Density of states near the Fermi level and work function across a set of films with (010) faces

Each row of the table is one of 18 films with (010) faces. The columns hold density of states near the Fermi level and work function. These were obtained from calculations with LDA in GPAW. Before these calculations, the structures had been relaxed with PBE.

| crystal | crystal structure | film | DOS within 0.2 eV of the Fermi level (states/eV per atom) | work function (eV) |
|---|---|---|---|---|
| Ti2NbN3(010) | Immm | 4.3 Å | 0.592 | 3.24 |
| TiSi(010) | Cmmm | 6.3 Å | 0.772 | 3.80 |
| Nb3CN2(010) | Immm | 8.8 Å | 0.476 | 3.83 |
| HfSi(010) | Pnma | 7.6 Å | 0.491 | 3.89 |
| Ta2NbC3(010) | Immm | 9.0 Å | 0.352 | 3.98 |
| HfTiSi2(010) | Pmc2_1 | 15.4 Å | 0.631 | 4.16 |
| ScNbSi4(010) | Amm2 | 3.6 Å | 0.563 | 4.52 |
| W3Si5Ge(010) | Fmm2 | 13.8 Å | 0.491 | 4.62 |
| GaAlSb2(010) | Cm | 8.4 Å | 0.443 | 4.66 |
| HfTiRe2(010) | – | 9 Å, Hf at the surface | 1.076 | 4.66 |
| Nb2Se3(010) | P2_1/m | 3.4 Å | 1.091 | 4.86 |
| NiGe(010) | – | 10 Å, Ni at the surface | 0.409 | 4.87 |
| TaW(010) | Imma | 6.8 Å | 0.984 | 5.00 |
| AlMo3(010) | Immm | 6.6 Å | 0.928 | 5.02 |
| RhSi(010) | P2_1/c | 4.6 Å | 0.444 | 5.04 |
| TiNbRe2(010) | – | 9 Å, Nb at the surface | 0.807 | 5.05 |
| Si4GeC(010) | Cm | 5.4 Å | 0.264 | 5.12 |
| Ni2PtGe3(010) | – | 10 Å, Pt at the surface | 0.347 | 5.15 |

- For Nb2Se3(010), the density of states near the Fermi level is 1.091 states/eV per atom. No other crystal in the table reaches this value. At the other end, Si4GeC(010) has the lowest density of states near the Fermi level, 0.264 states/eV per atom.
- In this table, the work function and the density of states near the Fermi level show no clear relation.
- TaW(010) and RhSi(010) stand close together in work function, at 5.00 eV and 5.04 eV. In density of states near the Fermi level they are clearly apart, at 0.984 states/eV per atom and 0.444 states/eV per atom.